Point defects in crystals that contain oxygen: change in volume per atom and substitution energy

For 8 point defects in crystals that contain oxygen, the table gives change in volume per atom and substitution energy as calculated with r2SCAN in VASP.

<table>
<tr><th>crystal</th><th>crystal structure</th><th>defect</th><th>change in volume (%)</th><th>substitution energy (eV)</th></tr>
<tr><td>LiIO3</td><td>P6_3</td><td>Sn-doped, cell of 30 atoms</td><td>−9.52</td><td>−0.191</td></tr>
<tr><td>PbO2</td><td>P4_2/mnm</td><td>Al-doped, cell of 24 atoms</td><td>−4.61</td><td>−3.254</td></tr>
<tr><td>MgZnO2</td><td>P3m1</td><td>Al-doped, cell of 36 atoms</td><td>0.11</td><td>−2.369</td></tr>
<tr><td>BaCu2O2</td><td>I4_1/amd</td><td>K-doped, cell of 30 atoms</td><td>0.12</td><td>2.791</td></tr>
<tr><td>AlIn3O6</td><td>R3</td><td>Hg-doped, cell of 40 atoms</td><td>0.75</td><td>5.176</td></tr>
<tr><td>LiBO2</td><td>P2_1/c</td><td>N-doped, cell of 32 atoms</td><td>1.79</td><td>5.232</td></tr>
<tr><td>SrBi2O6</td><td>P-31m</td><td>S-doped, cell of 27 atoms</td><td>3.24</td><td>2.038</td></tr>
<tr><td>La2O3</td><td>P-3m1</td><td>Si-doped, cell of 30 atoms</td><td>4.88</td><td>8.844</td></tr>
</table>

As a rule, where the change in volume per atom is larger, the substitution energy is higher too. Against this tendency, S-doped SrBi2O6 has a larger change in volume per atom than Hg-doped AlIn3O6 (3.24 % against 0.75 %) and yet a lower substitution energy (2.038 eV against 5.176 eV). Of all entries, Si-doped La2O3 has the largest change in volume per atom (4.88 %) and Sn-doped LiIO3 the smallest (−9.52 %).

The energies given are for neutral defects whose atoms come from or go to the pure elements.